Each row holds one of 9 point defects in crystals that contain oxygen. The columns give substitution energy and gap between filled and empty levels. The values come from calculations with r2SCAN in VASP.

| crystal | crystal structure | defect | substitution energy (eV) | gap between filled and empty levels (eV) |
|---|---|---|---|---|
| ZrO2 | P4_2/nmc | Sn-doped, cell of 48 atoms | 6.12 | 4.65 |
| MgO | rock salt | Ge-doped, cell of 54 atoms | 6.12 | 3.29 |
| BPO4 | I-4 | Ge-doped, cell of 30 atoms | 5.02 | 0.78 |
| LiBO2 | P2_1/c | Cl-doped, cell of 32 atoms | 5.02 | 2.07 |
| CaTiO3 | Pnma | V-doped, cell of 40 atoms | 2.26 | 0.53 |
| BiVO4 | I4_1/a | Ge-doped, cell of 24 atoms | 1.87 | 0.85 |
| GaCuSiO4 | Cc | Pb-doped, cell of 42 atoms | 0.37 | 0.00 |
| TiCd2SnO6 | R3 | In-doped, cell of 40 atoms | 0.25 | 0.00 |
| Mg2Zn3CdO6 | Cm | La-doped, cell of 36 atoms | -0.21 | 0.00 |

Crystals with a higher substitution energy mostly have a larger gap between filled and empty levels as well. The rule has exceptions. One exception is Ge-doped BPO4. Its substitution energy of 5.02 eV exceeds the 1.87 eV of Ge-doped BiVO4. Its gap between filled and empty levels, 0.78 eV, is nevertheless smaller than the 0.85 eV of Ge-doped BiVO4. All defects here carry no charge. Atoms are exchanged with the pure elements in the energy reference.